For 6 crystals that contain magnesium, SIESTA calculations at the revPBE level give the effective hole mass and mean nearest-neighbour distance shown below. Mean atomic mass comes from the formula, not from the calculations.

| crystal | structure | mean atomic mass (u) | hole mass (mₑ) | mean nearest-neighbour distance (Å) |
|---|---|---|---|---|
| MgRh2O4 | spinel | 42 | 2.7 | 2.064 |
| Mg6TeS5 | P3m1 | 36 | 0.5 | 2.525 |
| MgTiAl2O6 | R-3 | 22 | 0.9 | 1.901 |
| Mg2ZnCdSe4 | Pm | 68 | 0.4 | 2.577 |
| MgTe | wurtzite | 76 | 0.5 | 2.848 |
| MgZnSi2O6 | Cm | 24 | 3.4 | 1.788 |

Effective hole mass ranges from 0.4 mₑ for Mg2ZnCdSe4 to 3.4 mₑ for MgZnSi2O6. The effective hole mass is mostly smaller where the mean nearest-neighbour distance is larger. Compare MgRh2O4 with MgTiAl2O6. With 2.064 Å, MgRh2O4 has the larger mean nearest-neighbour distance (against 1.901 Å), yet its effective hole mass of 2.7 mₑ is larger than the 0.9 mₑ of MgTiAl2O6. Averaged over the 3 crystals that contain oxygen, the effective hole mass is 2.3 mₑ. Over the remaining crystals it is 0.5 mₑ. These calculations do not show whether all of these crystals can be made. Some exist only on paper.